Computed density and lattice parameter a for a set of crystals of space group P-4m2 that contain sulfur

The density and lattice parameter a in this table belong to 13 crystals of space group P-4m2 that contain sulfur and result from calculations with MACE-MPA-0 in MACE. The formula alone fixes the mean atomic mass, so this column does not come from the calculations.

```
crystal    density (g/cm³)  mean atomic mass (u)  a (Å)
ZrSO                   4.0                    46   3.80
CdZnS2                 4.4                    60   4.00
ZnCdSeS                4.8                    72   4.10
TiNbS4                 4.1                    45   4.27
HfTiS4                 5.1                    59   4.28
Zr2HfSiS8              4.3                    54   4.32
Hg2SeS                 7.3                   128   4.34
Zr2HfTiS8              4.6                    55   4.36
Zr2HfGeS8              4.6                    58   4.37
ZrHf3S8                5.9                    74   4.39
ZrHfS4                 5.3                    66   4.40
Cd2TeS                 5.1                    96   4.44
Hg2TeS                 7.3                   140   4.47
```

You can see a tendency for the lattice parameter a to be larger where the density is higher. Hg2SeS and Cd2TeS go against the tendency. The density of Hg2SeS is higher (7.3 g/cm³, compared with 5.1 g/cm³), and still its lattice parameter a is smaller: 4.34 Å compared with 4.44 Å. Of all entries, Hg2TeS shows the largest lattice parameter a (4.47 Å) and ZrSO the smallest (3.80 Å).